This page collects the calculated Young's modulus, Poisson's ratio, bulk modulus and longitudinal speed of sound of 18 crystals of space group P4mm, obtained with PBE in the unnamed plane-wave code.

```
crystal       Young's modulus (GPa)  Poisson's ratio  bulk modulus (GPa)  longitudinal speed of sound (km/s)
Nb2CrWN2                     420.79            0.261                 293                                 7.0
NbCrW2P2                     301.48            0.229                 185                                 5.7
WTeO6                        278.61            0.240                 178                                 7.4
MoTeO6                       253.24            0.235                 159                                 7.9
ReMoO6                       235.98            0.279                 178                                 7.3
TaAlCu2                      170.41            0.310                 150                                 4.9
Ba2TiPbO6                    158.07            0.244                 103                                 5.2
TaNbP2O10                    145.49            0.255                  99                                 6.1
Ti2CuAg                      142.61            0.306                 123                                 5.3
TiAlCu2                      111.61            0.352                 126                                 5.5
HfTiPb2O6                    105.75            0.305                  91                                 4.1
TiSnPb2O6                     91.72            0.320                  85                                 4.0
ZrTiPb2O6                     87.00            0.293                  70                                 3.9
Ti2SnPb3O9                    83.44            0.297                  68                                 3.9
HfTi2Pb3O9                    80.19            0.277                  60                                 3.6
ZrTi2Pb3O9                    80.13            0.272                  59                                 3.7
Ba2Cd2BiAsF2                  50.99            0.281                  39                                 3.1
Pb2BrClF2                     37.01            0.314                  33                                 2.7
```

- In most cases, a crystal with a higher Young's modulus also has a higher bulk modulus.
- Compare Ba2TiPbO6 and TiAlCu2: the Young's modulus of Ba2TiPbO6 is higher (158.07 GPa against 111.61 GPa), but its bulk modulus is lower (103 GPa against 126 GPa).
- Mean bulk modulus: 219 GPa for the 3 crystals that contain tungsten, 96 GPa for the others.